The work function and density of states near the Fermi level given here for 14 films that contain iridium come from PBE calculations in CP2K 2026.2. Before these calculations, each structure was relaxed with PBEsol.

```
crystal            crystal structure    film  work function (eV)  DOS within 0.2 eV of the Fermi level (states/eV per atom)
Ir6Ru(100)                      C2/m   4.2 Å               5.027                                                      1.665
PdIr(11-20)                     R-3m   8.2 Å               4.737                                                      1.472
Pd3Ir2(001)                     Immm  20.3 Å               4.723                                                      1.427
Mn2PtIr(001)                    C2/m   4.3 Å               4.745                                                      1.059
HfIr3(111)                Cu3Au type   9.1 Å               4.900                                                      1.056
CuIr2(101)                    I4/mcm   3.5 Å               4.764                                                      1.037
IrRe3(100)                    I4/mmm   7.7 Å               4.980                                                      1.008
NiPd2IrSi2(11-20)               P3m1   4.0 Å               4.806                                                      0.734
TiIrSi2(010)                  Pmc2_1   9.3 Å               4.885                                                      0.692
Cu5Ir(100)                      C2/m  12.5 Å               5.067                                                      0.543
IrWO4(100)                      Cmmm   6.5 Å               5.608                                                      0.532
NiIrRuSi6(100)                  Imm2   3.9 Å               4.755                                                      0.427
Al3Cu2Ir(100)                   Cmmm   6.3 Å               4.781                                                      0.317
Li2GaIr(110)                   F-43m   6.3 Å               3.763                                                      0.233
```

In this table, the work function does not follow the density of states near the Fermi level in any clear way.